For 6 crystals that contain sulfur, we calculated the formation energy, density and volume per atom with WC, using SIESTA, and the results are collected in the table below. The mean atomic mass in the table is not a calculated result, but follows directly from the chemical formula.

```
crystal,structure,mean atomic mass (u),formation energy (eV/atom),density (g/cm³),volume per atom (Å³)
AgAsS,Pnma,71.62,-0.050,5.1,23.237
Zn3HgTe2S2,P3m1,89.51,-0.402,6.0,24.720
LuCuS2,P3m1,75.66,-1.476,6.6,18.900
Y3Au3Se4S2,R3,103.14,-1.062,6.7,25.419
SnPbTeS,R3m,121.39,-0.451,7.0,28.790
SnPb5S6,C2/m,112.26,-0.613,7.2,25.731
```

Crystals with a higher density tend to have a higher mean atomic mass as well. The trend does not hold for LuCuS2 and Zn3HgTe2S2. Although the density of LuCuS2, 6.6 g/cm³, is higher than that of Zn3HgTe2S2, 6.0 g/cm³, its mean atomic mass is lower, at 75.66 u against 89.51 u. In Zn3HgTe2S2 the volume per atom is 24.720 Å³, while in LuCuS2 it is 18.900 Å³. This difference accounts for the lower density of Zn3HgTe2S2, even though its atoms are heavier.